This table lists 6 crystals that contain niobium with their transverse speed of sound, mean nearest-neighbour distance and density of states near the Fermi level. All values were calculated with r2SCAN in the unnamed code.

| crystal | structure | transverse speed of sound (km/s) | mean nearest-neighbour distance (Å) | DOS within 0.2 eV of the Fermi level (states/eV per atom) |
|---|---|---|---|---|
| Ti2TaNbC4 | P4/mmm | 5.242 | 2.1875 | 0.29 |
| NbVMo | I4mm | 1.657 | 2.6813 | 0.98 |
| TaNbMoC2 | R3m | 3.750 | 2.1586 | 0.49 |
| Ta2NbP3 | P-3m1 | 3.136 | 2.5167 | 0.59 |
| NbO2 | rutile | 4.200 | 2.0065 | 0.47 |
| NbMo2CN2 | P-6m2 | 5.281 | 2.1917 | 0.28 |

For these crystals, the order by transverse speed of sound runs precisely backwards compared with the order by density of states near the Fermi level.